Results for crystals of three elements: density and mean nearest-neighbour distance

The density and mean nearest-neighbour distance in the following table are calculated values. They were obtained with MACE-MPA-0 in MACE 0.3.16 for 12 crystals of three elements. The column with the mean atomic mass was not calculated in the simulations but taken from the formula of each crystal.

```
crystal,structure,density (g/cm³),mean atomic mass (u),mean nearest-neighbour distance (Å)
TaVC2,Pmm2,10.22,63.98,2.17
Nb4CN3,Cmm2,7.97,53.21,2.24
Pb8TeSe7,C2/m,7.86,146.12,3.12
TaCrO4,I4_1md,7.29,49.49,1.98
Ti3Mn3Sn2,P-6m2,6.92,68.23,2.75
YInN2,C2/m,6.88,57.94,2.38
Zr2Ti3N5,R-3m,6.19,39.61,2.17
Zn2BeO3,Imm2,5.02,31.29,1.78
MgAgF3,cubic perovskite,4.99,37.83,2.15
In5As2P3,R3m,4.87,81.69,2.61
Al3GaSb4,I2_12_12_1,4.43,79.71,2.69
TiAlSi,Amm2,3.80,34.31,2.59
```

With 3.12 Å, the mean nearest-neighbour distance of Pb8TeSe7 is the largest in this table. The mean nearest-neighbour distance of Zn2BeO3, 1.78 Å, is the smallest. As a tendency, a crystal with a higher mean atomic mass also has a larger mean nearest-neighbour distance. Not every pair fits. Take TaVC2 (mean atomic mass 63.98 u, mean nearest-neighbour distance 2.17 Å) and TiAlSi (mean atomic mass 34.31 u, mean nearest-neighbour distance 2.59 Å): TaVC2 has the higher mean atomic mass, yet its mean nearest-neighbour distance is smaller.